# Computed defect formation energy, maximum gap near the Fermi level and maximum shift of a host atom of selected cadmium vacancies

For 16 cadmium vacancies, the defect formation energy, maximum gap near the Fermi level and maximum shift of a host atom were calculated with PBEsol using VASP 6.6.1. The results are given in the table.

```
crystal,crystal structure,defect,defect formation energy (eV),max. gap near the Fermi level (eV),max. shift of a host atom (Å)
CdCu2SiSe4,I-4,"Cd vacancy, cell of 31 atoms",1.506,0.634,0.247
CdAs2,I4_122,"Cd vacancy, cell of 23 atoms",2.013,0.353,0.074
Cd2TeSe,P3m1,"Cd vacancy (next to 3 Se and 1 Te), cell of 35 atoms",2.597,0.507,0.366
ZnCd2SeS2,I-4m2,"Cd vacancy, cell of 29 atoms",3.049,0.886,0.814
Cd3HgSe4,P-43m,"Cd vacancy, cell of 31 atoms",3.062,0.265,0.262
Cd4SeS3,P3m1,"Cd vacancy (site 2 of 4), cell of 31 atoms",3.310,0.957,0.228
Cd2SeS,P3m1,"Cd vacancy (next to 3 S and 1 Se), cell of 35 atoms",3.616,0.904,0.289
Zn3Cd3SeS5,P3m1,"Cd vacancy (site 1 of 3), cell of 35 atoms",3.646,1.085,0.228
ZnCd3S4,P3m1,"Cd vacancy (site 2 of 3), cell of 31 atoms",3.803,1.279,0.204
Al2CdS4,I-4,"Cd vacancy, cell of 34 atoms",4.178,2.504,0.259
AlInCdO4,Cm,"Cd vacancy, −1.6% biaxial strain in the (11-20) plane, cell of 27 atoms",4.841,1.348,0.103
MgZnCdO3,Imm2,"Cd vacancy, cell of 29 atoms",4.859,1.040,0.129
Mg3CdO4,Pm,"Cd vacancy, cell of 31 atoms",5.088,1.891,0.476
Rb2CdCl4,I4/mmm,"Cd vacancy, cell of 34 atoms",5.278,3.417,0.210
ZnCdSiO4,I2_12_12_1,"Cd vacancy, cell of 27 atoms",5.432,2.231,0.158
In2CdO4,spinel,"Cd vacancy, cell of 27 atoms",5.802,0.986,0.116
```

The maximum gap near the Fermi level tends to increase with the defect formation energy: crystals whose defect formation energy is higher mostly have a larger maximum gap near the Fermi level. One deviation concerns the Cd vacancy in In2CdO4 and the Cd vacancy in Al2CdS4: with 5.802 eV against 4.178 eV, the Cd vacancy in In2CdO4 has the higher defect formation energy, yet its maximum gap near the Fermi level, 0.986 eV, is smaller than the 2.504 eV of the Cd vacancy in Al2CdS4. Likewise, the defect formation energy of the Cd vacancy in Cd3HgSe4 (3.062 eV) is higher than that of the Cd vacancy in CdCu2SiSe4 (1.506 eV), while the maximum gap near the Fermi level of the Cd vacancy in Cd3HgSe4 (0.265 eV) is smaller than that of the Cd vacancy in CdCu2SiSe4 (0.634 eV). Only neutral defects are considered, with the pure elements as reservoirs for the exchanged atoms.